Mean nearest-neighbour distance and density of states near the Fermi level of films that contain carbon

The entries in the table are the mean nearest-neighbour distance and density of states near the Fermi level of 9 films that contain carbon, computed with PBE in Quantum ESPRESSO 7.5.

| crystal | crystal structure | film | mean nearest-neighbour distance (Å) | DOS within 0.2 eV of the Fermi level (states/eV per atom) |
|---|---|---|---|---|
| ZrTiCS(11-20) | R3m | 6.7 Å | 2.2137 | 0.58 |
| HfC(001) | – | 12 Å, Hf at the surface | 2.2804 | 0.14 |
| TaVC2(11-20) | R-3m | 6.2 Å | 2.0294 | 0.56 |
| NbC(0001) | – | 9 Å, Nb at the surface | 2.1016 | 0.41 |
| NbMoCN(11-20) | P6_3mc | 4.4 Å | 2.0690 | 0.74 |
| Ta5NbC6(010) | C2/m | 9.5 Å | 2.1719 | 0.39 |
| Zr2CN(10-10) | P-3m1 | 11.2 Å | 2.2715 | 0.54 |
| Zr2HfMoC4(010) | Cm | 6.5 Å | 2.1149 | 0.40 |
| SiC(001) | rock salt | 12.2 Å | 2.0212 | 0.24 |

The highest density of states near the Fermi level in the table belongs to NbMoCN(11-20) (0.74 states/eV per atom), the lowest to HfC(001) (0.14 states/eV per atom). No clear trend links the mean nearest-neighbour distance to the density of states near the Fermi level among the entries listed. In mean nearest-neighbour distance, HfC(001) and Zr2CN(10-10) hardly differ (2.2804 Å against 2.2715 Å). In density of states near the Fermi level, however, they are well apart, at 0.14 states/eV per atom and 0.54 states/eV per atom.